Table of minimum direct gaps for crystals of two elements

Using GPAW with TASK, minimum direct gaps were computed for 16 crystals of two elements, and these values make up the table below. Structural relaxation was not part of these runs: it had been done before with r2SCAN+D3(BJ). The mean atomic mass is not a calculated result: it follows directly from the formula.

\begin{tabular}{lrrr}
\hline
crystal & structure & minimum direct gap (eV) & mean atomic mass (u) \\
\hline
SeI2 & rutile & 1.461 & 110.92 \\
MgTe & R-3m & 4.162 & 75.95 \\
HgBr2 & P4\_2/nmc & 2.497 & 120.13 \\
ZnTe & R-3m & 1.851 & 96.49 \\
SnS2 & CdI2 type & 2.712 & 60.94 \\
BeTe & R-3m & 3.941 & 68.31 \\
AuCl3 & P2\_1/c & 1.662 & 75.83 \\
As2S3 & P2\_1/c & 2.867 & 49.20 \\
BeS & P-3m1 & 5.999 & 20.54 \\
HfSe2 & CdI2 type & 2.292 & 112.14 \\
HgSe & P3\_221 & 1.513 & 139.78 \\
GaSe & C2/m & 2.614 & 74.35 \\
HgS & P3\_221 & 2.266 & 116.33 \\
TeI2 & rutile & 1.375 & 127.13 \\
InSe & C2/m & 2.118 & 96.90 \\
Bi2S3 & Pnnm & 1.385 & 102.83 \\
\hline
\end{tabular}

As a rule, though not without exceptions, a higher mean atomic mass goes with a smaller minimum direct gap in this table. Compare HgBr2 with AuCl3. With 120.13 u against 75.83 u, HgBr2 has the higher mean atomic mass, and still its minimum direct gap is larger: 2.497 eV against 1.662 eV.